The volume per atom and formation energy of 10 crystals that contain arsenic were calculated with PBEsol in VASP 6.6.1 and are tabulated below.

```
crystal,volume per atom (Å³),formation energy (eV/atom)
Ag6SbAsO8 (P23),14.54,-0.583
In7As3P4 (R3m),26.59,-0.192
SrCdAsBr (Pmm2),29.70,-0.916
Al2Ga6SbAs7 (P3m1),23.50,-0.290
Hf4As4C (I4/mmm),25.13,-0.292
MgSiAs2 (R-3m),18.68,-0.163
Al4GaSb2As3 (I-4m2),25.22,-0.278
CrRuAs2 (Pmc2_1),14.80,-0.235
Al2Ga2In4SbAs7 (Amm2),26.09,-0.239
YAl2Ga2InAs6 (Cm),25.24,-0.367
```

Of the crystals listed, SrCdAsBr has the largest volume per atom (29.70 Å³) and Ag6SbAsO8 the smallest volume per atom (14.54 Å³). The volume per atom of these crystals shows no clear dependence on their formation energy. The formation energy of CrRuAs2 (-0.235 eV/atom) is close to that of Al2Ga2In4SbAs7 (-0.239 eV/atom), while the volume per atom is 14.80 Å³ and 26.09 Å³ respectively.